### Calculated maximum atomic spin moment, volume per atom and formation energy of crystals of space group P6_3/mmc that contain antimony

This table gives calculated maximum atomic spin moment, volume per atom and formation energy for 8 crystals of space group P6_3/mmc that contain antimony. The method is PBE, and the program is VASP. No calculation enters the mean atomic mass, which is fixed by the formula of each crystal.

\begin{tabular}{lrrrr}
\hline
crystal & max. spin moment of an atom (μB) & volume per atom (Å³) & formation energy (eV/atom) & mean atomic mass (u) \\
\hline
V2Cu3Sb4 & 0.0 & 18.78 & -0.07 & 86.62 \\
BaNi9Sb5 & 0.0 & 17.52 & -0.32 & 84.96 \\
V2Ni3Sb4 & 0.0 & 17.73 & -0.15 & 85.00 \\
Y2CoSb2 & 1.0 & 24.26 & -0.82 & 96.05 \\
Ta2Co3Sb4 & 1.6 & 20.12 & 0.17 & 113.97 \\
Cs6Ba3FeSb4 & 2.8 & 44.83 & -0.39 & 125.17 \\
Mn2Cu3Sb4 & 2.9 & 18.48 & 0.01 & 87.51 \\
GdCuSb & 6.9 & 22.73 & -0.70 & 114.19 \\
\hline
\end{tabular}

There is a tendency for the maximum atomic spin moment to be larger in crystals whose mean atomic mass is higher. Compare Ta2Co3Sb4 with Mn2Cu3Sb4: a higher mean atomic mass for Ta2Co3Sb4 (113.97 u against 87.51 u) comes with a smaller maximum atomic spin moment (1.6 μB against 2.9 μB). For V2Cu3Sb4 and Mn2Cu3Sb4, the mean atomic masses almost match at 86.62 u and 87.51 u, yet the maximum atomic spin moments are clearly apart, 0.0 μB against 2.9 μB. Among the 3 crystals that contain copper, the mean maximum atomic spin moment is 3.3 μB. The other crystals give a mean of 1.1 μB.